Results for point defects in crystals that contain molybdenum: maximum gap near the Fermi level, change in volume per atom and distance to the site's neighbours

The following table holds maximum gap near the Fermi level, change in volume per atom and distance to the site's neighbours of 8 point defects in crystals that contain molybdenum, as computed with PBE+D3(BJ) in the unnamed plane-wave code.

| crystal | crystal structure | defect | max. gap near the Fermi level (eV) | change in volume (%) | mean distance to neighbours (Å) |
|---|---|---|---|---|---|
| W3MoS8 | Pmm2 | N-doped, cell of 24 atoms | 0.2 | −1.3 | 2.00 |
| WMoSe3S | Cm | P-doped, cell of 24 atoms | 0.5 | −0.8 | 2.42 |
| MoS2 | P6_3/mmc | Sc-doped, +0.75% biaxial strain in the (0001) plane, cell of 24 atoms | 0.4 | −0.7 | 2.47 |
| WMoS4 | P-6m2 | 11.1% Sc, −0.5% biaxial strain in the (0001) plane | 0.8 | −0.8 | 2.47 |
| MoSe2 | R3m | 7.14% Cl, −0.75% biaxial strain in the (0001) plane | 0.7 | −0.2 | 2.48 |
| WMoSe2S2 | P-6m2 | As-doped, cell of 24 atoms | 0.6 | −0.2 | 2.53 |
| Mo2TeSe3 | P3m1 | Sb-doped, −1.5% biaxial strain in the (0001) plane, cell of 54 atoms | 0.5 | −0.3 | 2.73 |
| WMoTe2Se2 | P3m1 | Sb-doped, cell of 24 atoms | 0.2 | 3.3 | 2.86 |

Sb-doped WMoTe2Se2 has the largest change in volume per atom in the table, at 3.3 %, and N-doped W3MoS8 the smallest, at −1.3 %. We see a general tendency for a larger change in volume per atom to go with a larger distance to the site's neighbours. Compare MoSe2 with 7.14% Cl with Sb-doped Mo2TeSe3: the change in volume per atom of MoSe2 with 7.14% Cl is larger (−0.2 % against −0.3 %), and still its distance to the site's neighbours is smaller, at 2.48 Å against 2.73 Å. The 5 crystals that contain sulfur have a mean change in volume per atom of −0.8 %. The others average 0.9 %.